The table gives band gaps of 12 crystals that contain nitrogen. These are calculated values, obtained with HSE06+D3(BJ)-ATM in the unnamed code. Geometry relaxation was done with a different method, PBEsol, before these calculations. Mean atomic mass is included for reference. It is derived from the formula alone.

| crystal | mean atomic mass (u) | band gap (eV) |
|---|---|---|
| NaPN2 (I-42d) | 20.49 | 6.152 |
| HfSiN2O (Cc) | 50.12 | 5.015 |
| ZrSiN2O (Cc) | 32.66 | 4.709 |
| MgScGaSnN4 (Pm) | 39.22 | 2.448 |
| Sc2AlIn3N6 (Cm) | 45.45 | 2.292 |
| Ge2SnN4 (Cc) | 45.71 | 2.228 |
| Sc2InN3 (P-3m1) | 41.13 | 2.147 |
| Y6AlInN8 (C2/m) | 49.21 | 1.661 |
| Y3Sc4GaN8 (Pmmm) | 39.27 | 1.145 |
| GaIn3N4 (R3m) | 58.78 | 0.815 |
| TaInN2 (P3m1) | 80.95 | 0.307 |
| TaAlN2 (P3m1) | 58.99 | 0.000 |

The band gap ranges from 0.000 eV for TaAlN2 to 6.152 eV for NaPN2. In most cases, a higher mean atomic mass goes with a smaller band gap. The trend fails for HfSiN2O and Y3Sc4GaN8. Of the two, HfSiN2O has the higher mean atomic mass, at 50.12 u against 39.27 u. Yet its band gap of 5.015 eV is larger than the 1.145 eV of Y3Sc4GaN8.